The table below collects the distance to the site's neighbours, density of states near the Fermi level and change in volume per atom of 6 point defects in crystals that contain calcium, all of which were calculated with PBEsol in Quantum ESPRESSO 7.5.

| crystal | crystal structure | defect | mean distance to neighbours (Å) | DOS within 0.4 eV of the Fermi level (states/eV per atom) | change in volume (%) |
|---|---|---|---|---|---|
| CaLaCd2 | Heusler | 25% Sc | 3.163 | 0.8 | -2.4 |
| Ca3Cu2Cl2O4 | I4/mmm | 25% P | 2.214 | 0.3 | 16.7 |
| CaHg | CsCl type | Ag-doped, cell of 32 atoms | 3.202 | 0.6 | -0.5 |
| CaMg2 | P6_3/mmc | Hf-doped, cell of 36 atoms | 3.526 | 0.7 | -2.5 |
| CaAl2 | cubic Laves | Ge-doped, cell of 24 atoms | 2.833 | 0.5 | -0.6 |
| Ca2Cu6P5 | I4/mmm | 20% Te | 2.807 | 0.3 | 11.5 |

Within this set, Hf-doped CaMg2 has the largest distance to the site's neighbours, at 3.526 Å, whereas Ca3Cu2Cl2O4 with 25% P has the smallest distance to the site's neighbours, at 2.214 Å. In most cases, a crystal whose distance to the site's neighbours is larger than that of another has the smaller change in volume per atom of the two, though some pairs depart from this pattern. An exception can be seen in Ag-doped CaHg compared with CaLaCd2 with 25% Sc, since Ag-doped CaHg has a larger distance to the site's neighbours (3.202 Å as opposed to 3.163 Å) but a larger change in volume per atom (-0.5 % as opposed to -2.4 %). Ge-doped CaAl2 and Ca2Cu6P5 with 20% Te have nearly the same distance to the site's neighbours, 2.833 Å and 2.807 Å, yet their values of change in volume per atom differ clearly, at -0.6 % and 11.5 %.